For this exercise I calculated the density of states near the Fermi level and maximum atomic spin moment of 6 films with (110) faces with optB88-vdW, running SIESTA, and collected the results in the table below. I took crystal structures that had already been relaxed with PBE.

| crystal | crystal structure | film | DOS within 0.2 eV of the Fermi level (states/eV per atom) | max. spin moment of an atom (μB) |
|---|---|---|---|---|
| Al2CoRh(110) | P4/mmm | 10.4 Å | 0.53 | 0.2 |
| Fe(110) | bcc | 16.0 Å | 1.05 | 2.6 |
| FeRh(110) | CsCl type | 6.4 Å | 0.86 | 3.3 |
| MnAl2Cu(110) | P4/mmm | 8.0 Å | 0.59 | 3.0 |
| MnFeNi2(110) | Pmmm | 4.2 Å | 0.93 | 3.9 |
| Co2RhRu(110) | P4/mmm | 7.4 Å | 1.72 | 1.5 |

No crystal in the table has a maximum atomic spin moment above that of MnFeNi2(110) (3.9 μB) or below that of Al2CoRh(110) (0.2 μB). Density of states near the Fermi level does not follow maximum atomic spin moment here in any way I can make out. If I take only the 3 crystals that contain iron, the mean maximum atomic spin moment is 3.3 μB. Without them it is 1.6 μB.